Table of in-plane Young's modulus and minimum direct gap for single layers

For 8 single layers, the in-plane Young's modulus and minimum direct gap were calculated with LDA using GPAW. The results are given in the table below.

| crystal | in-plane Young's modulus (N/m) | minimum direct gap (eV) |
|---|---|---|
| CaSnI2F2 | 59 | 2.4 |
| PbI2 | 14 | 2.8 |
| MgCl2 | 36 | 6.0 |
| SrSnI2F2 | 54 | 2.4 |
| ZnI2 | 37 | 2.2 |
| GeSnI2F2 | 61 | 2.0 |
| PbCl2 | 15 | 3.4 |
| GeSb2Te2Se2 | 96 | 0.4 |

In most cases, a higher in-plane Young's modulus was accompanied by a smaller minimum direct gap. An exception was MgCl2, whose in-plane Young's modulus of 36 N/m exceeded the 14 N/m of PbI2, while its minimum direct gap of 6.0 eV was larger than the 2.8 eV of PbI2. The minimum direct gap ranged from 0.4 eV for GeSb2Te2Se2 to 6.0 eV for MgCl2.